Data set: carbon vacancies in crystals that contain carbon and their outward shift of the neighbours and maximum shift of a host atom

The table lists 20 carbon vacancies in crystals that contain carbon together with their outward shift of the neighbours and maximum shift of a host atom. All values were calculated with PET-MAD-S 1.6 in UPET.

| crystal | crystal structure | defect | mean outward shift of neighbours (Å) | max. shift of a host atom (Å) |
|---|---|---|---|---|
| TaSi4C5 | P3m1 | C vacancy (site 1 of 5), cell of 39 atoms | −0.155 | 0.17 |
| ScNbC2 | R-3m | C vacancy, −0.5% biaxial strain in the (0001) plane, cell of 27 atoms | 0.129 | 0.18 |
| W4MoC5 | Cm | C vacancy (site 4 of 5), cell of 29 atoms | 0.029 | 0.05 |
| Nb3W2C2N3 | P3m1 | C vacancy (site 1 of 2), cell of 39 atoms | 0.009 | 0.04 |
| Sr2Y2P2C | P-6m2 | C vacancy, cell of 27 atoms | 0.125 | 0.14 |
| Zr2TaC3 | P-3m1 | C vacancy (next to 3 Ta and 3 Zr), cell of 23 atoms | 0.077 | 0.11 |
| VC | rock salt | C vacancy, cell of 31 atoms | 0.144 | 0.14 |
| Si4GeC3 | P-43m | C vacancy, cell of 31 atoms | 0.045 | 0.38 |
| HfTaC2 | P-6m2 | C vacancy (next to 3 Hf and 2 Ta), cell of 31 atoms | 0.007 | 0.13 |
| Hf2TaC3 | Immm | C vacancy (site 1 of 2), cell of 29 atoms | 0.083 | 0.12 |
| Ge5C | P3m1 | C vacancy, cell of 23 atoms | −0.204 | 1.14 |
| Zr2Hf2C3N | R3m | C vacancy (next to 3 Hf and 3 Zr), cell of 31 atoms | 0.077 | 0.08 |
| LaB5C | P4mm | C vacancy, cell of 55 atoms | 0.037 | 0.29 |
| Si5C | Imm2 | C vacancy, cell of 29 atoms | −0.100 | 0.42 |
| ZrVC2 | P4/mmm | C vacancy (next to 2 V and 4 Zr), +1.5% biaxial strain in the (001) plane, cell of 31 atoms | 0.093 | 0.19 |
| ZrTa3C4 | Pm-3m | C vacancy (next to 6 Ta), cell of 31 atoms | 0.076 | 0.08 |
| Si2Pb3C3 | – | C vacancy (site 2 of 3), sheet, cell of 31 atoms | 0.273 | 0.27 |
| Si5C3 | P3m1 | C vacancy (site 2 of 3), cell of 31 atoms | −0.268 | 1.17 |
| TaSiC2 | P3m1 | C vacancy (next to 4 Ta), cell of 31 atoms | −0.178 | 0.20 |
| Ta2NbC3 | P-3m1 | C vacancy (next to 6 Ta), cell of 23 atoms | 0.022 | 0.04 |

Now we compare the outward shift of the neighbours with the maximum shift of a host atom. In this table, no clear relation between them can be seen.